**Computed work function, net spin moment per atom, surface energy and mean nearest-neighbour distance of selected films that contain germanium**

Calculated values of work function, net spin moment per atom, surface energy and mean nearest-neighbour distance are given below for 11 films that contain germanium. All were obtained with PBEsol in GPAW 26.7.0.

```
crystal        crystal structure    film  work function (eV)  net moment per atom (μB)  surface energy (J/m²)  mean nearest-neighbour distance (Å)
Fe3Ge(111)            Cu3Au type   4.1 Å                4.83                       1.7                    1.9                                2.448
CeCu2Ge2(100)             I4/mmm   6.2 Å                4.01                       0.2                    1.6                                2.532
Mn2SiGe(100)                P2_1   9.1 Å                4.36                       0.8                    1.9                                2.353
TaMnGe4(100)                C2/m   8.2 Å                4.57                       0.3                    1.2                                2.596
VGe2(0001)                P6_222   6.6 Å                4.35                       0.3                    1.8                                2.566
Co3Ge2(11-20)              P-6m2   5.8 Å                4.90                       0.5                    1.7                                2.353
LaMn2Ge2(101)             I4/mmm   3.8 Å                4.59                       1.2                    1.7                                2.530
MnGe(001)                  P2_13   9.4 Å                4.42                       1.0                    1.7                                2.412
MnCoGe(11-20)           P6_3/mmc   8.0 Å                4.76                       1.1                    2.0                                2.390
VGeSn(010)                  Fdd2  11.2 Å                4.34                       0.2                    1.1                                2.599
LaFeGe3(100)                I4mm   4.3 Å                4.05                       0.5                    1.2                                2.554
```

On the whole, the surface energy is higher where the net spin moment per atom is larger, although the tendency is not strict. One departure from this is found for LaMn2Ge2(101) compared with Mn2SiGe(100). The net spin moment per atom is larger for LaMn2Ge2(101) (1.2 μB against 0.8 μB), but the surface energy is lower (1.7 J/m² against 1.9 J/m²).